For each of 12 crystals that contain oxygen, the table gives Young's modulus, mean nearest-neighbour distance, longitudinal speed of sound and transverse speed of sound. The values come from calculations with MACE-MPA-0, carried out in MACE 0.3.16.

| crystal | structure | Young's modulus (GPa) | mean nearest-neighbour distance (Å) | longitudinal speed of sound (km/s) | transverse speed of sound (km/s) |
|---|---|---|---|---|---|
| BeAl2O4 | P2_1/m | 178 | 1.72 | 9.35 | 4.894 |
| Sc3AlO | Pm-3m | 154 | 2.38 | 7.10 | 4.269 |
| Zr3GeO8 | P-43m | 219 | 1.99 | 7.62 | 3.739 |
| Y2CO | R-3m | 189 | 2.49 | 6.40 | 3.725 |
| Sr2HfTiO6 | Amm2 | 197 | 2.09 | 6.24 | 3.577 |
| BaZr2SnO6 | Cmcm | 184 | 2.22 | 6.27 | 3.547 |
| Hf2NbVO8 | Cmm2 | 220 | 2.03 | 6.53 | 3.445 |
| Li2GaInO4 | C2/m | 140 | 2.07 | 5.69 | 3.238 |
| Li2Ta2CdO7 | I4/mmm | 166 | 2.05 | 5.49 | 3.106 |
| Ta3NbN4O4 | Cm | 173 | 1.96 | 6.15 | 2.918 |
| Ba4NbInO8 | C2/m | 122 | 2.25 | 5.12 | 2.790 |
| TaNb5O15 | P1 | 104 | 1.94 | 5.16 | 2.782 |

Crystals with a higher longitudinal speed of sound tend to have a higher transverse speed of sound. An exception is Hf2NbVO8: its longitudinal speed of sound is higher than that of Sr2HfTiO6 (6.53 km/s against 6.24 km/s), but its transverse speed of sound is lower (3.445 km/s against 3.577 km/s). Of all entries, BeAl2O4 has the highest transverse speed of sound, 4.894 km/s, and TaNb5O15 the lowest transverse speed of sound, 2.782 km/s. Mean transverse speed of sound: 2.984 km/s for the 4 crystals that contain niobium, 3.762 km/s for the rest.